Table of Young's modulus and bulk modulus for crystals of three elements

The calculations used PBE as implemented in VASP 6.6.1. They were carried out for 11 crystals of three elements. The table gives the resulting Young's modulus and bulk modulus.

```
crystal  structure  Young's modulus (GPa)  bulk modulus (GPa)
Ta4C3N       Pm-3m                    511                 328
ZrGeO4        Cmmm                    262                 199
SrMg2N2      P-3m1                    169                  93
ScAlN2      Pmn2_1                    137                 127
Y4PSe3       Pm-3m                    112                  82
Li2PtC2      P-3m1                     79                  66
Ca3Se2S       P3m1                     75                  50
InCuTe2      P-4m2                     50                  43
Na3SI        Pm-3m                     28                  19
K2LiAs        Cmcm                     22                  16
K2BrCl      P4/mmm                     19                  17
```

Where the Young's modulus is higher, the bulk modulus is mostly higher too. An exception appears with SrMg2N2 and ScAlN2. With 169 GPa, SrMg2N2 has the higher Young's modulus, while ScAlN2 has 137 GPa. The bulk modulus of SrMg2N2, 93 GPa, is lower than the 127 GPa of ScAlN2.

The mean Young's modulus is 272 GPa for the 3 crystals that contain nitrogen. For the rest it is 81 GPa. Sorted by Young's modulus, the table starts with K2BrCl at 19 GPa. It ends with Ta4C3N at 511 GPa.